We begin with a table of 12 sheets that contain selenium. It shows the electron affinity and band gap of each crystal, calculated in SIESTA with PBE+D3(BJ).

```
crystal,form,electron affinity (eV),band gap (eV)
GeAsSe,2 layers,3.8,1.720
Ga4Te2SeS,single layer,3.9,1.529
Al2SeS,single layer,3.9,2.065
InSe,4 layers,4.0,1.310
GaSe,3 layers,4.1,1.205
Sb4Te4SeS,single layer,4.1,0.765
GaIn2Se3,single layer,4.1,1.761
BiSbSe2I2,2 layers,4.3,1.406
GaInSeS,single layer,4.4,1.488
Bi2Sb4Te7Se2,2 layers,4.4,0.442
ZnBi2Se4,single layer,4.7,0.947
SnSe2,2 layers,5.3,0.674
```

Among these crystals, the band gap is largest for Al2SeS and smallest for Bi2Sb4Te7Se2, with values of 2.065 eV and 0.442 eV respectively. In most cases, a crystal whose band gap is larger has an electron affinity that is smaller. Not every crystal fits this picture. For GaInSeS the band gap is 1.488 eV, which is larger than the 0.765 eV of Sb4Te4SeS, but for Sb4Te4SeS the electron affinity is 4.1 eV, and that of GaInSeS, 4.4 eV, is larger. If we separate the 3 crystals that contain antimony from the rest, we find an average band gap of 0.871 eV for this group and 1.411 eV for the remaining crystals.